Calculated values of elastic constant C11, longitudinal speed of sound, mean nearest-neighbour distance and shear modulus for crystals of space group P-4m2

The table lists the elastic constant C11, longitudinal speed of sound, mean nearest-neighbour distance and shear modulus of 10 crystals of space group P-4m2, which we calculate with PET-OMat-S in UPET.

```
crystal     C11 (GPa)  longitudinal speed of sound (km/s)  mean nearest-neighbour distance (Å)  shear modulus (GPa)
GaAgTe2          63.3                                 3.3                                 2.73                   16
GaAgSe2          76.9                                 3.7                                 2.52                   18
Al2GaInSb4       79.4                                 4.0                                 2.72                   24
MgCuS2           94.2                                 5.1                                 2.33                   11
Zn2TeS           96.8                                 4.2                                 2.47                   26
GaInP2          123.4                                 5.2                                 2.45                   38
InAuP2          144.9                                 3.6                                 2.46                   19
Co4Ni3W         288.5                                 5.6                                 2.50                  101
ScAlGa2N4       313.7                                 7.6                                 1.97                   77
Mn4GaCo2Si      345.0                                 6.4                                 2.45                  104
```

GaAgTe2 has the largest mean nearest-neighbour distance in the table, 2.73 Å, and ScAlGa2N4 has the smallest mean nearest-neighbour distance, 1.97 Å. We see mean nearest-neighbour distance and longitudinal speed of sound move in opposite directions in most rows: a crystal with a larger mean nearest-neighbour distance usually has a lower longitudinal speed of sound.

Al2GaInSb4 and InAuP2 go against this tendency: Al2GaInSb4 has the larger mean nearest-neighbour distance (2.72 Å against 2.46 Å), yet its longitudinal speed of sound is higher, 4.0 km/s against 3.6 km/s. We find nearly the same mean nearest-neighbour distance for GaAgSe2 and Co4Ni3W, 2.52 Å and 2.50 Å, while their values of longitudinal speed of sound, 3.7 km/s and 5.6 km/s, differ clearly.